**Minimum direct gap and effective electron mass across crystals of space group P2_1/c, computed values**

This report covers 17 crystals of space group P2_1/c. Their minimum direct gap and effective electron mass were obtained from PBEsol calculations carried out with Quantum ESPRESSO. Unlike the other columns, the mean atomic mass needs no calculation. It follows from the formula.

| crystal | minimum direct gap (eV) | mean atomic mass (u) | electron mass (mₑ) |
|---|---|---|---|
| ScOF | 4.691 | 26.7 | 2.392 |
| Y2Si2O7 | 5.028 | 31.5 | 0.506 |
| Na2Zn2O3 | 1.071 | 32.1 | 0.228 |
| MgNb2O6 | 3.303 | 34.0 | 2.629 |
| ZrO2 | 3.652 | 41.1 | 1.406 |
| LiSe2C | 0.795 | 44.2 | 0.610 |
| CaLa2TiO6 | 3.347 | 46.2 | 1.668 |
| Ca2ZrSnS6 | 0.693 | 48.2 | 0.490 |
| BaPS3 | 3.030 | 52.9 | 1.221 |
| KLa2TaO6 | 4.139 | 59.4 | 0.893 |
| BaLa2ZrO6 | 2.487 | 60.2 | 0.649 |
| NaAuCl4 | 1.373 | 60.3 | 0.743 |
| KAuCl4 | 1.338 | 63.0 | 0.843 |
| Cs3AlO3 | 2.563 | 67.7 | 0.413 |
| WS3 | 0.938 | 70.0 | 0.385 |
| RuSbS | 1.094 | 85.0 | 0.630 |
| PbPTe3 | 0.611 | 124.2 | 0.309 |

Most crystals with a larger minimum direct gap also show a larger effective electron mass, but this holds as a tendency rather than a rule. The tendency does not hold for Y2Si2O7 and BaPS3. The minimum direct gap of Y2Si2O7 is larger, 5.028 eV compared with 3.030 eV, but its effective electron mass, 0.506 mₑ, is smaller than that of BaPS3, 1.221 mₑ.